The formation energy and density of 11 crystals that contain germanium were calculated with r2SCAN in the unnamed plane-wave code, and the results are collected in the following table.

```
crystal,structure,formation energy (eV/atom),density (g/cm³)
Cu2GeS3,Cc,-0.430,4.481
MoGeH2O6,R-3,-1.342,5.552
NbGaGe2,P6_3mc,0.230,6.651
LaCd2Ge2,P-3m1,-0.433,6.750
Ti3Ni3SiGe2,P-62m,-0.733,6.779
HfGe3O8,Immm,-2.222,7.129
TiTa3Si6Ge2,C2,-0.379,8.481
Ga4Co6Ge3Sn,C2,-0.045,8.610
ZrPtGe2,Pmn2_1,-0.597,9.970
NbWGe4,P4/mmm,-0.068,10.059
Pt8Si5Ge3,Pm,-0.606,12.765
```

Of all the crystals in the table, NbGaGe2 has the highest formation energy, 0.230 eV/atom, and HfGe3O8 the lowest, -2.222 eV/atom. If we compare the formation energy with the density, no clear pattern emerges from these crystals.